The table below lists the volume per atom, band gap and formation energy of 15 crystals of space group Cm. All values were calculated with PBE in VASP.

```
crystal        volume per atom (Å³)  band gap (eV)  formation energy (eV/atom)
AlB6Sb7                        19.9            0.2                      0.3803
Hf2TiSi3C6                     12.8            1.1                     -0.0800
Sc2Nb2AgAu                     19.3            0.0                     -0.1051
AlGa5Sb5As                     29.0            0.0                     -0.1673
MnGeSb2TeSe4                   27.1            0.0                     -0.2011
Ga2In3As5                      27.2            0.0                     -0.2703
AlGa4Sb2P3                     24.1            0.5                     -0.2968
Al8In2Sb4AsP5                  25.6            0.6                     -0.3170
Al3InBP5                       19.7            0.9                     -0.3681
Mg6Sb3As                       25.4            0.2                     -0.4145
Cd2TeS                         31.0            0.4                     -0.5062
K4P3I3                         48.5            1.9                     -0.8031
ZrTi2V2N5                       9.9            0.0                     -1.3946
TiSiN2O                        13.3            2.0                     -1.7068
NbVMoO6                        12.1            0.0                     -2.2321
```

The highest formation energy in the table belongs to AlB6Sb7 (0.3803 eV/atom), and the lowest belongs to NbVMoO6 (-2.2321 eV/atom). No consistent pattern links the band gap to the formation energy here. Taking the 6 crystals that contain antimony as one group, their mean formation energy is -0.1694 eV/atom. The remaining crystals have a mean of -0.8296 eV/atom.